What the table holds is the band gap and maximum zone-centre phonon frequency without LO shift of 12 crystals of space group P-4m2, and every value comes from an r2SCAN calculation run in the unnamed plane-wave code.

| crystal | band gap (eV) | max. phonon at Γ, no LO shift (cm⁻¹) |
|---|---|---|
| GeSn3 | 0.00 | 213.85 |
| Al2PN | 0.00 | 530.14 |
| Ga2AsN | 0.00 | 469.72 |
| GeSn4C3 | 0.00 | 574.49 |
| InAuSb2 | 0.00 | 163.49 |
| Ga2SbAs | 0.26 | 244.92 |
| ZrHfSe4 | 0.65 | 239.94 |
| GaAlSb2 | 0.74 | 328.45 |
| ZrTiCo2Bi2 | 1.05 | 250.35 |
| Zn3CdSe4 | 1.54 | 230.64 |
| Al2GaInP4 | 1.89 | 461.93 |
| AlInP2 | 1.92 | 413.01 |

As for maximum zone-centre phonon frequency without LO shift and band gap, I can't see a clear link between them in these numbers. A pair worth pointing out is Ga2AsN and Al2GaInP4, whose maximum zone-centre phonon frequency without LO shift is nearly equal at 469.72 cm⁻¹ and 461.93 cm⁻¹ while their band gap clearly isn't, at 0.00 eV and 1.89 eV. Here's one grouping: 3 crystals that contain indium, with a mean band gap of 1.27 eV, and the others, with a mean of 0.47 eV.